## Crystals that contain zirconium and their net spin moments per atom

For this table we took 7 crystals that contain zirconium and ran RPBE calculations in SIESTA 5.4.2 to get their net spin moments per atom. We did not relax the structures in these runs. That had been done beforehand with PBE. The mean atomic mass was simply worked out from each formula and was not part of the calculated results.

| crystal | structure | mean atomic mass (u) | net moment per atom (μB) |
|---|---|---|---|
| ZrCrRu2 | P4/mmm | 86 | 0.570 |
| ZrCo2 | cubic Laves | 70 | 0.323 |
| ZrFe2 | cubic Laves | 68 | 1.065 |
| ZrMn2 | cubic Laves | 67 | 0.545 |
| Zr3VN4 | Pm-3m | 48 | 0.000 |
| ZrTi3CrN5 | I4mm | 36 | 0.244 |
| ZrTi3VN5 | I4mm | 36 | 0.104 |

ZrFe2 stood out with the largest net spin moment per atom of the set, 1.065 μB, and Zr3VN4 with the smallest net spin moment per atom, 0.000 μB. As a tendency rather than a strict rule, the crystals with the larger net spin moments per atom also had the higher mean atomic masses. One exception was ZrTi3CrN5 against Zr3VN4. ZrTi3CrN5 had the larger net spin moment per atom (0.244 μB against 0.000 μB), yet its mean atomic mass was lower, 36 u against 48 u. We grouped together the 3 crystals that contain nitrogen. Their net spin moment per atom averaged 0.116 μB, while the other crystals averaged 0.626 μB.